**Band gaps of crystals of space group Pmm2**

Below are 9 crystals of space group Pmm2 with their band gaps. The values come from PBE calculations run in PySCF. Before these calculations, the structures had been relaxed with PBEsol. The mean atomic mass is given for reference. It is derived from the formula, not computed.

| crystal | mean atomic mass (u) | band gap (eV) |
|---|---|---|
| SrZrTiPbO6 | 53.0 | 2.25 |
| BaSrZrTiO6 | 46.0 | 2.43 |
| BaHf2PbO6 | 79.8 | 3.64 |
| SrCaZrTiO6 | 36.3 | 2.77 |
| GaInSbAs | 95.3 | 0.00 |
| GaInSbP | 84.3 | 0.00 |
| GaInSbN | 80.1 | 0.00 |
| Ga4BiAs3 | 89.1 | 0.00 |
| AlGaSbP | 62.4 | 0.28 |

- The mean atomic mass mostly runs against the band gap. A larger band gap usually comes with a lower mean atomic mass.
- Compare BaHf2PbO6 with SrZrTiPbO6. With 3.64 eV against 2.25 eV, BaHf2PbO6 has the larger band gap. Its mean atomic mass, however, is higher, at 79.8 u against 53.0 u.
- The 4 crystals that contain oxygen have a mean band gap of 2.77 eV. For the others, the mean is 0.06 eV.